## Band gap, electron affinity and ionisation energy of films with (111) faces

Values for band gap, electron affinity and ionisation energy of 10 films with (111) faces come from HSE06@PBE calculations run in GPAW 26.7.0. The structures were relaxed with r2SCAN beforehand.

| crystal | crystal structure | film | band gap (eV) | electron affinity (eV) | ionisation energy (eV) |
|---|---|---|---|---|---|
| C(111) | diamond | 4.1 Å, H-capped | 3.84 | 0.8 | 4.682 |
| Li2O(111) | antifluorite | 5.3 Å | 4.18 | 1.0 | 5.146 |
| Rb2S(111) | antifluorite | 13.6 Å | 2.65 | 1.0 | 3.637 |
| K2S(111) | antifluorite | 12.7 Å | 2.95 | 1.0 | 3.946 |
| CaCl2(111) | fluorite | 3.8 Å | 6.32 | 2.0 | 8.352 |
| Mg2Ge(111) | antifluorite | 7.4 Å | 1.16 | 2.4 | 3.609 |
| Si(111) | diamond | 6.3 Å, H-capped | 2.05 | 3.2 | 5.252 |
| Cs2SnCl6(111) | Fm-3m | 6.0 Å | 4.36 | 3.4 | 7.792 |
| CdF2(111) | fluorite | 9.3 Å | 5.25 | 4.6 | 9.892 |
| Rb2PtI6(111) | Fm-3m | 19.3 Å | 1.28 | 4.8 | 6.044 |

Where the band gap is larger, the ionisation energy is mostly higher as well. Compare C(111) and Rb2PtI6(111): the band gap of C(111) is larger (3.84 eV against 1.28 eV), while its ionisation energy is lower (4.682 eV against 6.044 eV). At 6.32 eV, the band gap of CaCl2(111) is the largest here. The band gap of Mg2Ge(111), 1.16 eV, is the smallest.